The following values of the minimum direct gaps refer to 9 crystals that contain thallium and were obtained from PW91 calculations performed with FLEUR. All structures used here were previously relaxed with PBE. No calculation enters the mean atomic mass, which is determined by the formula of each crystal.

```
crystal     structure  minimum direct gap (eV)  mean atomic mass (u)
Tl2SiF6         Fm-3m                     5.03                  61.2
TlBiTe2          R-3m                     0.46                 167.1
Cs2LaTlCl6      Fm-3m                     3.88                  82.2
Tl2PdCl4       P4/mmm                     1.49                  93.9
AlTlH4           C2/c                     1.55                  39.2
Sr2TlAsI2       P-6m2                     0.62                 118.1
TlSbTe2          R-3m                     0.18                 145.3
Tl2SnCl6        Fm-3m                     2.43                  82.2
LiTlF4           R-3m                     2.86                  47.9
```

Taken as a whole, the data suggest that a larger minimum direct gap is usually accompanied by a lower mean atomic mass. The tendency does not hold for Cs2LaTlCl6 and AlTlH4. With a minimum direct gap of 3.88 eV, Cs2LaTlCl6 exceeds AlTlH4 (1.55 eV) in this respect, but its mean atomic mass of 82.2 u is higher than that of AlTlH4, which is 39.2 u. Among the crystals listed, Tl2SiF6 has the largest minimum direct gap, at 5.03 eV, and TlSbTe2 the smallest, at 0.18 eV.